Table of change in volume per atom, substitution energy and density of states near the Fermi level for point defects in crystals that contain titanium

For 8 point defects in crystals that contain titanium I give here the change in volume per atom, substitution energy and density of states near the Fermi level. The values come from my own calculations with r2SCAN, run in VASP 6.6.1.

\begin{tabular}{lrrrrr}
\hline
crystal & crystal structure & defect & change in volume (\%) & substitution energy (eV) & DOS within 0.4 eV of the Fermi level (states/eV per atom) \\
\hline
TiB2 & P6/mmm & Mo-doped, cell of 24 atoms & 0.0 & 2.09 & 0.207 \\
TiSi2 & Cmcm & W-doped, cell of 30 atoms & -0.4 & 1.97 & 0.309 \\
Zr2HfTiN2 & Amm2 & C-doped, cell of 24 atoms & 0.7 & 1.82 & 0.478 \\
Hf3TiC4 & Pm-3m & B-doped, cell of 32 atoms & 0.6 & 1.34 & 0.151 \\
Ti2TaNbRu4 & R-3m & W-doped, cell of 32 atoms & -0.3 & 1.32 & 1.071 \\
TiTaSi2 & P-6m2 & Al-doped, cell of 36 atoms & 0.4 & 0.09 & 0.460 \\
TiAl3 & I4/mmm & Zr-doped, cell of 36 atoms & 1.3 & -0.08 & 0.403 \\
TiSb2 & I4/mcm & Zr-doped, cell of 24 atoms & 1.7 & -0.41 & 0.364 \\
\hline
\end{tabular}

A higher substitution energy mostly goes with a smaller change in volume per atom in this table. The tendency does not hold for C-doped Zr2HfTiN2 and W-doped Ti2TaNbRu4: with 1.82 eV the substitution energy of C-doped Zr2HfTiN2 is higher than the 1.32 eV of W-doped Ti2TaNbRu4, while the change in volume per atom of C-doped Zr2HfTiN2, 0.7 %, is larger than that of W-doped Ti2TaNbRu4, -0.3 %. B-doped Hf3TiC4 and W-doped Ti2TaNbRu4 have nearly the same substitution energy, 1.34 eV and 1.32 eV, but clearly different changes in volume per atom: 0.6 % and -0.3 %. Of the crystals listed, Zr-doped TiSb2 has the largest change in volume per atom, 1.7 %, and W-doped TiSi2 the smallest, -0.4 %.